**Effective electron mass and volume per atom of crystals of space group P3m1 that contain sulfur**

The table below lists the effective electron mass and volume per atom of 18 crystals of space group P3m1 that contain sulfur, calculated with r2SCAN in VASP 6.6.1. The column with the mean atomic mass is derived from the formula, not from the calculated results.

```
crystal      mean atomic mass (u)  electron mass (mₑ)  volume per atom (Å³)
Mg5HgS6                      42.9                 0.3                 23.16
Mg4TeSeS2                    46.0                 0.3                 25.99
Mg4Hg2SeS5                   61.5                 0.2                 24.28
Zn3CdSeS3                    60.5                 0.2                 21.75
Cd4Pb2Se3S3                  99.8                 0.3                 30.24
Cd4Hg2Se3S3                  98.7                 0.1                 27.44
SrHfS3                       72.5                 0.9                 23.45
Zn5Hg3SeS7                   77.0                 0.1                 22.27
Cd4Hg2SeS5                   90.8                 0.1                 26.29
ZnCdSeS                      72.2                 0.1                 24.00
CdZnS2                       60.5                 0.2                 22.44
Li4SeS3                      25.4                 0.5                 16.99
Cd8Te3Se4S                  101.9                 0.1                 30.72
Zn8TeSe3S4                   63.5                 0.2                 21.80
YAgS2                        65.2                 0.9                 23.31
Zn4Te2SeS                    78.5                 0.2                 24.80
Zn6Te2Se3S                   76.4                 0.1                 24.08
MgCd2Hg3S6                   86.9                 0.1                 25.30
```

Where a crystal has a larger volume per atom than another, its mean atomic mass is in most cases higher as well. An exception is found for Mg4TeSeS2 and Zn5Hg3SeS7: Mg4TeSeS2 has the larger volume per atom of the two (25.99 Å³ against 22.27 Å³), yet its mean atomic mass is lower (46.0 u against 77.0 u). Mg4TeSeS2 and Cd4Hg2SeS5 have almost the same volume per atom (25.99 Å³ and 26.29 Å³), but clearly differ in mean atomic mass (46.0 u and 90.8 u).